This section reports the elastic constant C12, elastic constant C13 and minimum optical phonon frequency of 15 crystals of space group P-3m1. The values were calculated with MACE, using MACE-MPA-0.

| crystal | C12 (GPa) | C13 (GPa) | min. optical phonon at Γ (cm⁻¹) |
|---|---|---|---|
| LiInTl2Cl6 | 10 | 1 | -40.52 |
| Pb6Te5Se | 22 | 30 | 21.63 |
| VCuS2 | 38 | 64 | 26.06 |
| In2Au2Sn | 43 | 40 | 36.27 |
| InAu2BiO4 | 67 | 74 | 32.49 |
| ScNiAu2O4 | 72 | 79 | 62.34 |
| Ba3Ta2SnO9 | 74 | 81 | -100.61 |
| AlGaAg2O4 | 87 | 67 | 54.04 |
| Ti4In2CO | 90 | 96 | 60.14 |
| CoNiS2 | 95 | 77 | 11.48 |
| SrAl2SnO6 | 115 | 140 | 89.49 |
| Sc2InN3 | 117 | 83 | 100.39 |
| LuGa2InO6 | 125 | 128 | 78.40 |
| Ti2CrN3 | 164 | 159 | 152.06 |
| HfNb2CN2 | 186 | 203 | 76.70 |

A broad positive relation between minimum optical phonon frequency and elastic constant C12 is observed: a higher minimum optical phonon frequency mostly goes with a higher elastic constant C12. This does not hold for VCuS2 compared with Ba3Ta2SnO9. With a higher minimum optical phonon frequency, 26.06 cm⁻¹ versus -100.61 cm⁻¹, VCuS2 nonetheless has a lower elastic constant C12, 38 GPa versus 74 GPa. Similarly, the results for In2Au2Sn and CoNiS2 do not fit the tendency. With 36.27 cm⁻¹ and 11.48 cm⁻¹, respectively, the minimum optical phonon frequency is higher for In2Au2Sn, but the elastic constant C12 of In2Au2Sn, 43 GPa, is lower than that of CoNiS2, 95 GPa. The phonon frequencies are tabulated with imaginary values given as negative numbers. Any negative value therefore means that the structure is not stable in this form.